# Comparison of crystals that contain gallium by effective hole mass, longitudinal speed of sound and density

The table below lists the effective hole mass, longitudinal speed of sound and density of 15 crystals that contain gallium. All values were calculated with r2SCAN+D3(BJ) in the unnamed plane-wave code.

| crystal | hole mass (mₑ) | longitudinal speed of sound (km/s) | density (g/cm³) |
|---|---|---|---|
| Al3Ga2InP6 (P31m) | 0.34 | 6.682 | 3.4 |
| Sr6GaN5 (P6_3/mcm) | 2.05 | 4.995 | 4.5 |
| Ga4AsP3 (Cm) | 0.21 | 5.978 | 4.5 |
| ScGaN2 (P3m1) | 2.56 | 7.301 | 4.6 |
| Sc3Zn2GaO8 (R-3m) | 1.26 | 7.585 | 4.8 |
| Sc3Ga2InN6 (R3) | 2.16 | 6.896 | 4.9 |
| ScZnGaO4 (Imma) | 1.33 | 7.356 | 5.3 |
| YSc2GaN4 (I4/mmm) | 0.43 | 8.341 | 5.4 |
| ScZn2Ga3O8 (R-3m) | 1.48 | 7.212 | 5.7 |
| AlGaInN3 (Cc) | 0.51 | 7.369 | 5.8 |
| YScGaN3 (P3m1) | 0.68 | 7.385 | 5.8 |
| ScGaAu2S4 (P-3m1) | 0.64 | 4.139 | 6.3 |
| ScGaIn2O6 (R3) | 1.99 | 6.860 | 6.3 |
| Al2Ga3InN6 (C2/m) | 0.55 | 8.143 | 6.7 |
| ScGaAu2Se4 (P-3m1) | 0.47 | 3.444 | 7.0 |

Within this table, the density and the longitudinal speed of sound look unrelated. At 8.341 km/s, YSc2GaN4 tops the table in longitudinal speed of sound, while ScGaAu2Se4 sits at the bottom with 3.444 km/s.